Calculated maximum atomic spin moment and density of states near the Fermi level: point defects in crystals that contain iron

Here 18 point defects in crystals that contain iron are listed with maximum atomic spin moment and density of states near the Fermi level. These values were calculated in the unnamed code with PBEsol.

```
crystal,crystal structure,defect,max. spin moment of an atom (μB),DOS within 0.4 eV of the Fermi level (states/eV per atom)
Sr2FeO3,Immm,"Kr interstitial, cell of 31 atoms",3.0,0.4
Fe2Ni3Pt3,Pmm2,"Fe vacancy (site 1 of 2), cell of 31 atoms",3.0,0.9
Fe2B,I4/mcm,25% Mn,1.6,1.0
Ba2NbFeO6,P4/mmm,"Fe interstitial, cell of 31 atoms",3.1,0.3
FePt3,P4/mmm,"Ni-doped, cell of 32 atoms",3.3,0.9
Fe2Co3Cu3,P4mm,"Fe-on-Cu antisite (next to 2 Co, 6 Cu and 4 Fe), cell of 32 atoms",2.6,0.9
GaFe3,P6_3/mmc,"far pair of Ni dopants, cell of 24 atoms",2.3,0.8
MnFe3Ni12,P4/mmm,"far pair of Co dopants, cell of 16 atoms",2.8,0.9
FeGe2,I4/mcm,"Sn-doped, cell of 24 atoms",1.2,0.6
Fe2CoGe,F-43m,"Ni-doped, cell of 32 atoms",2.7,0.7
FeCu2Se2S,P3m1,"Se vacancy (site 2 of 4), cell of 35 atoms",2.6,0.6
GaFe3Ge2,P6/mmm,"B interstitial, cell of 37 atoms",1.6,0.7
FeNi,P4/mmm,"B interstitial, cell of 33 atoms",2.6,0.8
LuFe2,cubic Laves,"H interstitial, cell of 25 atoms",1.7,0.8
MgHfFe2Re2,Pm,"Fe vacancy (site 1 of 3), cell of 35 atoms",1.2,0.9
FeNi3,I4/mmm,"Pt-doped, cell of 32 atoms",2.8,1.0
Sr2TiFeO6,Fm-3m,"Ba-doped, cell of 40 atoms",1.5,0.3
MnFe6Co,Amm2,"Mn vacancy, cell of 31 atoms",2.3,1.1
```

The maximum atomic spin moment does not follow the density of states near the Fermi level in any clear way here.